Below you'll find minimum optical phonon frequency, volume per atom and maximum zone-centre phonon frequency without LO shift of 11 crystals of three elements, as calculated with MACE-MPA-0 in MACE 0.3.16.

<table>
<tr><th>crystal</th><th>min. optical phonon at Γ (cm⁻¹)</th><th>volume per atom (Å³)</th><th>max. phonon at Γ, no LO shift (cm⁻¹)</th></tr>
<tr><td>Mn2AlCo (F-43m)</td><td>165.15</td><td>11.706</td><td>277.49</td></tr>
<tr><td>NbPdSe (P2_13)</td><td>51.45</td><td>18.840</td><td>197.76</td></tr>
<tr><td>Li6MgO4 (P6_3mc)</td><td>-162.37</td><td>9.391</td><td>677.52</td></tr>
<tr><td>Ir6Si2Ge (P-62m)</td><td>-39.75</td><td>14.359</td><td>425.26</td></tr>
<tr><td>Ca4SbAs (I4mm)</td><td>73.86</td><td>29.916</td><td>215.51</td></tr>
<tr><td>BaSrTe2 (R-3m)</td><td>76.59</td><td>40.973</td><td>125.47</td></tr>
<tr><td>ScTiPt2 (Amm2)</td><td>73.53</td><td>17.246</td><td>217.90</td></tr>
<tr><td>MnRuP2 (Pmc2_1)</td><td>117.71</td><td>12.371</td><td>366.70</td></tr>
<tr><td>Ti2WGe6 (C222)</td><td>99.25</td><td>15.777</td><td>289.08</td></tr>
<tr><td>TaNb2C3 (Cmmm)</td><td>113.86</td><td>11.349</td><td>604.37</td></tr>
<tr><td>Co2NiCu2 (Imm2)</td><td>105.91</td><td>11.319</td><td>249.56</td></tr>
</table>

For Li6MgO4 the volume per atom is 9.391 Å³, the smallest in the set, whereas BaSrTe2 reaches 40.973 Å³, the largest. By and large, the maximum zone-centre phonon frequency without LO shift is lower for crystals whose volume per atom is larger. Against the tendency, Ir6Si2Ge and Co2NiCu2 stand the other way round in maximum zone-centre phonon frequency without LO shift: Ir6Si2Ge has the larger volume per atom (14.359 Å³ vs. 11.319 Å³), but a maximum zone-centre phonon frequency without LO shift of 425.26 cm⁻¹, which is higher than 249.56 cm⁻¹. With volume per atom values of 11.349 Å³ and 11.319 Å³, TaNb2C3 and Co2NiCu2 are nearly matched, whereas their maximum zone-centre phonon frequency without LO shift comes out at 604.37 cm⁻¹ and 249.56 cm⁻¹.

One thing to check in the table is the sign of the phonon frequencies. A negative frequency here is really an imaginary one, which indicates that the structure is not stable in this form.